Calculated density of states near the Fermi level, formation energy and lattice parameter a of crystals of space group P-4m2 that contain antimony

For 10 crystals of space group P-4m2 that contain antimony, we calculated the density of states near the Fermi level, formation energy and lattice parameter a with PBEsol, using Quantum ESPRESSO, and collect the results in the following table.

| crystal | DOS within 0.2 eV of the Fermi level (states/eV per atom) | formation energy (eV/atom) | a (Å) |
|---|---|---|---|
| Co3Cu3Sb2 | 0.91 | 0.15 | 3.74 |
| Fe3Cu3Sb2 | 0.74 | 0.16 | 3.80 |
| La2CoCuSb4 | 0.68 | −0.67 | 4.38 |
| La2CuIrSb4 | 0.64 | −0.69 | 4.44 |
| BSbN2 | 0.58 | 0.27 | 2.82 |
| Ni3Cu3Sb2 | 0.52 | −0.02 | 3.74 |
| GaSbP2 | 0.49 | 0.16 | 3.88 |
| AlSb3P4 | 0.34 | 0.21 | 3.81 |
| La2ZnNiSb4 | 0.31 | −0.75 | 4.31 |
| Al2Ga2Sb3N | 0.22 | 0.10 | 4.05 |

Looking down the table, one sees that the lattice parameter a mostly runs opposite to the formation energy: crystals with a higher formation energy usually have a smaller lattice parameter a. GaSbP2 is an exception to this trend: its formation energy is higher than that of Ni3Cu3Sb2 (0.16 eV/atom against −0.02 eV/atom), yet its lattice parameter a is larger (3.88 Å against 3.74 Å). The mean lattice parameter a is 4.38 Å for the 3 crystals that contain lanthanum and 3.69 Å for all other entries.